Here we compare 16 vanadium-doped crystals that contain oxygen. For each one the table gives the maximum gap near the Fermi level, maximum atomic spin moment, change in volume per atom and distance to the site's neighbours. The values come from PBEsol calculations in VASP 6.6.1.

| crystal | crystal structure | defect | max. gap near the Fermi level (eV) | max. spin moment of an atom (μB) | change in volume (%) | mean distance to neighbours (Å) |
|---|---|---|---|---|---|---|
| CaCdMo2O8 | I-4 | V-doped, cell of 24 atoms | 2.477 | 0.14 | −1.10 | 1.73 |
| MgZnW2O8 | P2 | V-doped, cell of 24 atoms | 2.568 | 0.15 | −1.64 | 1.92 |
| NaLiCrO4 | Cmcm | V-doped, cell of 28 atoms | 2.439 | 0.21 | 0.89 | 1.71 |
| K2WO4 | C2/m | V-doped, cell of 28 atoms | 3.957 | 0.27 | −1.19 | 1.72 |
| WPbO4 | P2_13 | V-doped, cell of 24 atoms | 3.525 | 0.28 | −3.88 | 1.72 |
| Rb2MoO4 | C2/m | V-doped, cell of 28 atoms | 3.942 | 0.28 | −0.71 | 1.72 |
| TiSiO4 | F-43m | V-doped, cell of 24 atoms | 2.893 | 0.71 | 3.23 | 1.75 |
| NaLiGeTeO6 | R3 | V-doped, cell of 40 atoms | 2.274 | 0.84 | −0.59 | 1.93 |
| Li4GeO4 | Cmcm | V-doped, cell of 36 atoms | 3.478 | 0.86 | 0.29 | 1.80 |
| ZrHfTi2O8 | Imm2 | V-doped, cell of 36 atoms | 1.585 | 0.89 | −0.46 | 1.95 |
| KAlGeO4 | P31c | V-doped, cell of 42 atoms | 3.490 | 0.90 | 0.57 | 1.78 |
| SrSnO3 | R-3 | V-doped, cell of 30 atoms | 1.914 | 0.91 | −2.21 | 1.97 |
| SrHf2PbO6 | I-42m | V-doped, cell of 40 atoms | 1.898 | 0.93 | −1.88 | 1.96 |
| Zr3SiO8 | P-43m | V-doped, cell of 48 atoms | 2.098 | 0.93 | 0.60 | 1.83 |
| SiGeO4 | Cmmm | V-doped, cell of 24 atoms | 0.700 | 0.98 | 2.79 | 1.90 |
| Hf2SiSnO8 | I-4m2 | V-doped, cell of 24 atoms | 1.349 | 1.02 | −2.71 | 1.92 |

The distance to the site's neighbours of V-doped SrSnO3 is 1.97 Å. This is the largest value here. The smallest value belongs to V-doped NaLiCrO4, at 1.71 Å. The table shows a trend. The distance to the site's neighbours is usually smaller in crystals whose maximum gap near the Fermi level is larger. V-doped NaLiCrO4 has a maximum gap near the Fermi level of 2.439 eV and a distance to the site's neighbours of 1.71 Å. V-doped KAlGeO4 has a larger maximum gap near the Fermi level, 3.490 eV. Its distance to the site's neighbours, 1.78 Å, is nonetheless larger. This pair goes against the trend.